In this table you will find 11 crystals that contain cobalt. I computed their density and volume per atom with vdW-DF-C09, running SIESTA. The mean atomic mass in the table is not a result of the calculations. It follows directly from the formula.

| crystal | density (g/cm³) | mean atomic mass (u) | volume per atom (Å³) |
|---|---|---|---|
| CoTe2 (CdI2 type) | 7.778 | 104.7 | 22.35 |
| LaCo2Ge2 (I4/mmm) | 7.980 | 80.4 | 16.73 |
| CoNiRu2Si8 (R3m) | 5.359 | 45.4 | 14.06 |
| TiAl4Co2Pt (Amm2) | 7.229 | 58.6 | 13.46 |
| CoNi3Si8 (C2/m) | 4.857 | 38.3 | 13.10 |
| CoNi2Cu3P3 (Amm2) | 7.289 | 51.1 | 11.64 |
| Co2NiRh (Pmm2) | 10.152 | 69.9 | 11.43 |
| CdCoO2 (Pmmm) | 7.448 | 50.8 | 11.33 |
| Fe3Co (P4/mmm) | 8.472 | 56.6 | 11.10 |
| VCoO4 (Cmmm) | 5.315 | 29.0 | 9.05 |
| LiCoO2 (R-3m) | 5.088 | 24.5 | 7.99 |

The density ranges from 4.857 g/cm³ for CoNi3Si8 up to 10.152 g/cm³ for Co2NiRh. If I compare two crystals from the table, the one with the higher mean atomic mass more often than not has the higher density. Not every pair fits. For CoTe2 and Co2NiRh the mean atomic mass is 104.7 u and 69.9 u, the density 7.778 g/cm³ and 10.152 g/cm³, so CoTe2 has the lower density in spite of its higher mean atomic mass. Density is mass over volume per atom, so CoTe2 can be less dense than Co2NiRh with heavier atoms only because each atom takes more room, at 22.35 Å³ against 11.43 Å³. Of the crystals in the table, 3 contain oxygen. Their mean density is 5.950 g/cm³, against 7.389 g/cm³ for the remaining ones.

Calculations of this kind leave open whether each of these crystals can be made. A few exist only on paper.